### Results for crystals that contain vanadium: formation energy, transverse speed of sound, Young's modulus and density

The table below lists the formation energy, transverse speed of sound, Young's modulus and density of 13 crystals that contain vanadium, all calculated with MACE-MPA-0 in MACE 0.3.16.

```
crystal            formation energy (eV/atom)  transverse speed of sound (km/s)  Young's modulus (GPa)  density (g/cm³)
V7Co (I4/mmm)                         −0.0674                              2.86                 149.65              6.7
VW3Si4Ge4 (Imm2)                      −0.1883                              3.82                 343.38              9.8
VCoN2 (R-3m)                          −0.2994                              2.40                 112.21              6.9
VW2Si5Ge (Cm)                         −0.3108                              4.23                 380.61              8.6
CaMgV2P4 (P4/mmm)                     −0.3423                              3.52                 106.70              3.4
NbVCN (P3m1)                          −0.5251                              4.01                 298.68              7.0
VCrB4 (Immm)                          −0.5336                              6.42                 517.23              5.3
ZrVB4 (Immm)                          −0.7679                              6.08                 480.44              5.6
NbVN2 (Imm2)                          −0.9203                              4.17                 330.88              7.2
Ta2VN3 (P-62m)                        −0.9705                              1.97                 131.81             11.7
ZrHfV2S8 (P1)                         −0.9912                              2.54                  83.18              4.8
Hf3VCN3 (Amm2)                        −1.4521                              3.46                 359.31             11.9
HfTi2V2N5 (R3m)                       −1.4613                              3.93                 303.34              7.6
```

A higher transverse speed of sound tended to go with a higher Young's modulus in this table. NbVCN and Hf3VCN3 were one exception. Although NbVCN had the higher transverse speed of sound (4.01 km/s, against 3.46 km/s for Hf3VCN3), its Young's modulus of 298.68 GPa was lower than the 359.31 GPa of Hf3VCN3. CaMgV2P4 and V7Co also went against the trend. CaMgV2P4 had the higher transverse speed of sound of the two (3.52 km/s against 2.86 km/s), but its Young's modulus was lower, at 106.70 GPa against 149.65 GPa for V7Co.